## Crystals of space group Imma that contain sulfur: lattice parameter a and density

Set: 7 crystals of space group Imma that contain sulfur. Quantities: lattice parameter a and density. Source: PBEsol calculations in GPAW 26.7.0.

| crystal | a (Å) | density (g/cm³) |
|---|---|---|
| Ge4Se3S | 5.507 | 5.59 |
| Sn4Se3S | 5.856 | 6.06 |
| Pb4Se3S | 6.047 | 8.24 |
| PdReS4 | 6.244 | 6.09 |
| PdSnS2 | 6.297 | 5.74 |
| PdPbS2 | 6.424 | 7.31 |
| LiTaGaS4 | 6.924 | 4.78 |

The lattice parameter a spans from 5.507 Å for Ge4Se3S to 6.924 Å for LiTaGaS4. Sorting by lattice parameter a does not sort the density in any clear way. Group 1: the 3 crystals that contain selenium, mean lattice parameter a 5.803 Å. Group 2: all others, mean lattice parameter a 6.472 Å.